**Exercise: Debye temperature and density for crystals of two elements**

We look at 8 crystals of two elements. The table gives their Debye temperature and density. The values were calculated in the chgnet package with CHGNet 0.3.0+D3(BJ).

| crystal | elastic Debye temperature (K) | density (g/cm³) |
|---|---|---|
| AlAs (zinc blende) | 161.9 | 3.8 |
| AlSb (zinc blende) | 69.7 | 4.3 |
| CdS (zinc blende) | 233.8 | 4.7 |
| MgTe (rock salt) | 210.8 | 5.0 |
| GaAs (zinc blende) | 109.2 | 5.4 |
| CdTe (zinc blende) | 58.8 | 5.7 |
| ZnTe (P6_222) | 124.0 | 6.3 |
| HfSe2 (Pa-3) | 213.1 | 8.0 |

Is the Debye temperature related to the density here? The table shows no clear link. Of all the crystals, CdS has the highest Debye temperature. It is 233.8 K. At the other end stands CdTe, with 58.8 K.